# Point defects in crystals that contain aluminium: gap between filled and empty levels and maximum atomic spin moment

For 8 point defects in crystals that contain aluminium, the table gives the gap between filled and empty levels and maximum atomic spin moment as calculated with HSE06 in VASP 6.6.1. Relaxation of the structures was done earlier with r2SCAN, not with the method used here.

| crystal | crystal structure | defect | gap between filled and empty levels (eV) | max. spin moment of an atom (μB) |
|---|---|---|---|---|
| LaAlO3 | R-3c | 7.14% Ni | 1.75 | 0.90 |
| ZnAl2O4 | spinel | Cu-doped, cell of 56 atoms | 2.46 | 0.80 |
| Al2O3 | R-3c | Te-doped, cell of 40 atoms | 1.91 | 0.64 |
| AlIn2N3 | P3m1 | In vacancy (site 2 of 4), cell of 35 atoms | 0.57 | 0.62 |
| InAlN2 | P3m1 | In vacancy, cell of 35 atoms | 0.75 | 0.54 |
| AlGaB4N6 | Pm | B vacancy (site 3 of 4), cell of 23 atoms | 0.82 | 0.53 |
| AlCuO2 | P6_3/mmc | P-doped, cell of 32 atoms | 0.00 | 0.31 |
| Al4GaAsP4 | Cm | Al-on-P antisite (site 2 of 4), cell of 30 atoms | 0.00 | 0.18 |

A larger gap between filled and empty levels tends to go with a larger maximum atomic spin moment. One exception is the B vacancy in AlGaB4N6 compared with the In vacancy in AlIn2N3: a larger gap between filled and empty levels (0.82 eV against 0.57 eV), but a smaller maximum atomic spin moment (0.53 μB against 0.62 μB). LaAlO3 with 7.14% Ni tops the table in maximum atomic spin moment with 0.90 μB, while the Al-on-P antisite in Al4GaAsP4 is at the bottom with 0.18 μB.